## Calculated maximum gap near the Fermi level and maximum atomic spin moment of point defects in crystals that contain magnesium

For 8 point defects in crystals that contain magnesium, the table gives the maximum gap near the Fermi level and maximum atomic spin moment. These are calculated values, obtained with HSE06 in VASP 6.6.1. Be aware that the structures were not relaxed with the same method. The relaxation was done earlier with r2SCAN.

<table>
<tr><th>crystal</th><th>crystal structure</th><th>defect</th><th>max. gap near the Fermi level (eV)</th><th>max. spin moment of an atom (μB)</th></tr>
<tr><td>KMgF3</td><td>cubic perovskite</td><td>K vacancy, cell of 39 atoms</td><td>9.5</td><td>0.0</td></tr>
<tr><td>Mg3CdF8</td><td>P2/m</td><td>Mg vacancy (site 2 of 2), cell of 23 atoms</td><td>5.3</td><td>0.5</td></tr>
<tr><td>Mg3WN4</td><td>Pmn2_1</td><td>V-doped, cell of 32 atoms</td><td>3.4</td><td>0.3</td></tr>
<tr><td>MgS</td><td>rock salt</td><td>12.5% As</td><td>2.0</td><td>0.3</td></tr>
<tr><td>MgWO4</td><td>P2/c</td><td>Ag-doped, cell of 24 atoms</td><td>2.0</td><td>0.6</td></tr>
<tr><td>Mg2CdSe3</td><td>Cc</td><td>P-doped, cell of 36 atoms</td><td>1.5</td><td>0.3</td></tr>
<tr><td>MgVO2</td><td>C2/m</td><td>V vacancy, cell of 31 atoms</td><td>1.0</td><td>2.6</td></tr>
<tr><td>Mg3BN3</td><td>P4/mmm</td><td>Si-doped, cell of 56 atoms</td><td>0.6</td><td>0.1</td></tr>
</table>

Of all entries, the V vacancy in MgVO2 has the largest maximum atomic spin moment (2.6 μB) and the K vacancy in KMgF3 has the smallest maximum atomic spin moment (0.0 μB). In this table the maximum atomic spin moment and the maximum gap near the Fermi level show no clear relation to each other.